Crystals of space group Pm-3m: density and mean nearest-neighbour distance

Calculations with r2SCAN in VASP gave the density and mean nearest-neighbour distance listed here. The table holds 16 crystals of space group Pm-3m.

| crystal | density (g/cm³) | mean nearest-neighbour distance (Å) |
|---|---|---|
| Mg4Se3O | 4.0 | 2.6226 |
| Y3TlC | 6.8 | 2.6581 |
| NbC | 6.3 | 2.1855 |
| ScHf3N4 | 11.6 | 2.2525 |
| Sn3PbTe4 | 6.8 | 3.2077 |
| CdNi3N | 9.0 | 2.0701 |
| MgSn3S4 | 4.6 | 2.8415 |
| Na4Li8HgPb3 | 4.8 | 2.9490 |
| Li3AuO | 6.5 | 2.1210 |
| ZrTi3N4 | 5.9 | 2.1749 |
| ZrV3C4 | 6.0 | 2.1569 |
| ScGa3N4 | 6.4 | 2.1580 |
| Ti3SnC | 6.0 | 2.2926 |
| LaB6 | 4.7 | 1.8589 |
| ScZn3B | 5.7 | 2.2639 |
| Hf4C3N | 13.0 | 2.3014 |

Hf4C3N has the highest density, at 13.0 g/cm³. Mg4Se3O has the lowest, at 4.0 g/cm³. Density does not tell us much about mean nearest-neighbour distance here. There is no clear pattern. The mean density is 9.2 g/cm³ for the 5 crystals that contain nitrogen, and 5.7 g/cm³ for the others.